### Crystals that contain oxygen: calculated band gap, density and volume per atom

Listed below are 19 crystals that contain oxygen together with their band gap, density and volume per atom, as calculated with WC using SIESTA.

```
crystal                 band gap (eV)  density (g/cm³)  volume per atom (Å³)
MgO (R-3m)                      3.846             3.47                 9.642
MnCoRu2O6 (R3)                  0.000             6.95                 9.847
Ti2FeRuO6 (R3)                  0.000             5.69                10.178
ZrHfO4 (Pban)                   4.125             8.39                11.011
Ga3InO6 (Cm)                    1.629             6.02                11.588
Zr2GeSnO8 (Cmm2)                2.176             5.80                11.967
Zn5CdO6 (P3m1)                  0.238             5.95                12.448
HfGeO4 (I-4m2)                  2.650             6.97                12.512
BeHg3O4 (I-42m)                 0.000            10.09                13.883
TiPb2O4 (I4/mmm)                1.331             8.94                13.965
Ba4ZrHf2TiO12 (P4/mmm)          2.330             7.32                14.026
HfWO5 (Pmn2_1)                  0.761             7.40                14.180
CaCdO2 (P4/mmm)                 0.000             5.35                14.329
La2PdO4 (I4/mmm)                0.000             7.31                14.549
La3TiBi2O9 (Cmmm)               0.000             7.45                15.254
NbSeO (Cmmm)                    0.000             6.32                16.459
CaHgO2 (R-3m)                   2.095             6.71                16.861
Ba3PdO4 (I4/mmm)                2.009             6.78                17.835
Ba2SO (Pmma)                    1.180             5.27                25.402
```

Knowing the density of a crystal in this table gives no clear indication of its volume per atom. The density of a crystal equals its mean atomic mass divided by its volume per atom. With the mass in u and the volume in Å³, multiplying by 1.6605 gives the density in g/cm³. The density ranges from 3.47 g/cm³ for MgO to 10.09 g/cm³ for BeHg3O4.

Not all of these crystals are necessarily accessible in practice. The calculations do not address this, and some exist only on paper.